**Crystals that contain cobalt and their calculated maximum atomic spin moments**

The following table summarizes the maximum atomic spin moments of 12 crystals that contain cobalt, as calculated with FLEUR at the PBEsol level. The crystal structures had been relaxed beforehand with PBE. Unlike the other columns, the mean atomic mass is determined by the composition alone and was not calculated.

\begin{tabular}{lrrr}
\hline
crystal & structure & max. spin moment of an atom (μB) & mean atomic mass (u) \\
\hline
Al3Co4Si & R3 & 0.278 & 43.10 \\
Co2SiGe & Pmn2\_1 & 0.289 & 54.65 \\
CoNiPt2 & Pmmm & 1.991 & 126.95 \\
CoTc & C2/m & 0.000 & 77.97 \\
MnFeCo2 & P4/mmm & 2.971 & 57.16 \\
Co3Rh & P-6m2 & 1.828 & 69.93 \\
CoAg2Bi & Heusler & 1.517 & 120.91 \\
Co2NiCu & R-3m & 1.693 & 60.03 \\
MnFe3Co2 & Cmmm & 2.619 & 56.72 \\
La2FeCoO6 & Fm-3m & 3.532 & 48.86 \\
CoNiRu2 & P3m1 & 1.556 & 79.94 \\
Fe7Co & Im-3m & 2.458 & 56.23 \\
\hline
\end{tabular}

Within this set, the maximum atomic spin moment and the mean atomic mass appear to be unrelated. For the 4 crystals that contain iron, the maximum atomic spin moment averages 2.895 μB, against 1.144 μB for all other entries.